Calculated change in volume per atom and substitution energy of point defects in crystals that contain tin

The following table gives the change in volume per atom and substitution energy for 9 point defects in crystals that contain tin. Every entry is the result of an rVV10 calculation performed with the unnamed plane-wave code.

```
crystal     crystal structure                      defect  change in volume (%)  substitution energy (eV)
CuSn3O4                  P4mm  Al-doped, cell of 32 atoms                   2.4                     −3.91
CuSnO2                   P4mm  In-doped, cell of 32 atoms                   1.3                     −1.70
GeSn6C5                  P3m1   B-doped, cell of 36 atoms                   0.3                     −0.95
Sn2SeS                 Pmn2_1  Cl-doped, cell of 32 atoms                   0.0                     −0.09
WMoSn2S8                 Pmm2  Sb-doped, cell of 24 atoms                   0.3                      0.36
GeSnBi4Te8               C2/m  Sb-doped, cell of 28 atoms                  −0.8                      0.68
Sn4Se7S                  P3m1  Sb-doped, cell of 36 atoms                   0.2                      1.18
SnSe2               CdI2 type  Be-doped, cell of 27 atoms                  −5.1                      1.58
SnS2                CdI2 type  Ag-doped, cell of 27 atoms                  −2.0                      2.48
```

Of the crystals in the table, Ag-doped SnS2 has the highest substitution energy, 2.48 eV, and Al-doped CuSn3O4 the lowest, −3.91 eV. A larger change in volume per atom goes, in most cases, with a lower substitution energy. I note an exception in Sb-doped WMoSn2S8 and Cl-doped Sn2SeS. Although Sb-doped WMoSn2S8 has a larger change in volume per atom (0.3 %) than Cl-doped Sn2SeS (0.0 %), its substitution energy of 0.36 eV is higher than the −0.09 eV found for Cl-doped Sn2SeS. The mean substitution energy is 0.98 eV for the 4 crystals that contain sulfur and −0.86 eV for all the others.